# Calculated volume per atom and band gap of crystals that contain cadmium

Calculations with PBE in the unnamed code provide the volume per atom and band gap of 7 crystals that contain cadmium, which are set out in the table below.

| crystal | structure | volume per atom (Å³) | band gap (eV) |
|---|---|---|---|
| ZnCd5Se6 | R3 | 28.6 | 0.60 |
| Zn3CdSe4 | P3m1 | 25.0 | 0.78 |
| ZnCdSeS | P3m1 | 24.7 | 0.60 |
| SrCd2P2 | P-3m1 | 24.3 | 0.71 |
| CdO | P4_2/mmc | 16.7 | 0.00 |
| Cd3FeO4 | Fmmm | 15.1 | 0.00 |
| TiCd2O4 | Pbam | 12.3 | 1.47 |

Within this set, ZnCd5Se6 has the largest volume per atom, at 28.6 Å³, whereas TiCd2O4 has the smallest volume per atom, at 12.3 Å³. No clear relation between the band gap and the volume per atom emerges from these results. Averaging the volume per atom separately gives 14.7 Å³ for the 3 crystals that contain oxygen and 25.6 Å³ for the rest of the table.

As is usual for PBE, the volumes come out slightly too large, and the densities correspondingly slightly too low.